For 8 crystals of space group Pmma, the maximum zone-centre phonon frequency without LO shift, density of states near the Fermi level and lattice parameter a were calculated with r2SCAN using the unnamed code, and the results are collected in the following table. The column for the mean atomic mass requires no calculation, as its values are determined by the chemical formula alone.

```
crystal  max. phonon at Γ, no LO shift (cm⁻¹)  DOS within 0.2 eV of the Fermi level (states/eV per atom)  mean atomic mass (u)   a (Å)
AgMo                                   204.00                                                       0.79                   102  4.6031
MgZn                                   284.96                                                       0.26                    45  4.5814
TiPd                                   244.35                                                       1.05                    77  4.5610
PtMo                                   222.37                                                       0.65                   146  4.4776
VPt                                    256.27                                                       0.96                   123  4.3763
NiW                                    252.70                                                       0.70                   121  4.2626
NiMo                                   253.45                                                       0.84                    77  4.2510
ZnPb                                   169.08                                                       0.41                   136  4.2281
```

Within this set, the density of states near the Fermi level of a crystal gives little indication of its mean atomic mass. The density of states near the Fermi level ranges from 0.26 states/eV per atom for MgZn to 1.05 states/eV per atom for TiPd.